Calculated values of the minimum direct gaps for 11 crystals that contain cadmium are collected in the table. The calculations used G0W0@r2SCAN in VASP. Before these calculations, the structures had been relaxed with another method, r2SCAN. Mean atomic masses come straight from the formula, not from the calculations.

```
crystal     structure  minimum direct gap (eV)  mean atomic mass (u)
MgCd3S4         I-42m                     2.98                    61
Cd2PbSe3         P3m1                     1.85                   111
Mg2ZnCdO4        P3m1                     2.31                    36
BeCd3S4         I-42m                     2.96                    59
GaInCdO4          R3m                     2.02                    52
MgCdSeS          Pmm2                     3.04                    62
MgCd2Se3         P3m1                     2.06                    81
ZnCdSeS          Pmm2                     2.14                    72
Cd2SeS          I-42d                     1.83                    84
Cd2Pb2TeS3        R3m                     1.64                   108
Ca2CdO3         P-3m1                     4.39                    40
```

At the top of the range of minimum direct gap is Ca2CdO3 with 4.39 eV. At the bottom is Cd2Pb2TeS3 with 1.64 eV. In most cases, a crystal with a larger minimum direct gap has a lower mean atomic mass. Compare MgCdSeS with Mg2ZnCdO4. The minimum direct gap of MgCdSeS is larger (3.04 eV against 2.31 eV), while its mean atomic mass is higher (62 u against 36 u). A second exception involves MgCd3S4 and GaInCdO4. MgCd3S4 has the larger minimum direct gap (2.98 eV against 2.02 eV), yet its mean atomic mass of 61 u is higher than the 52 u found for GaInCdO4.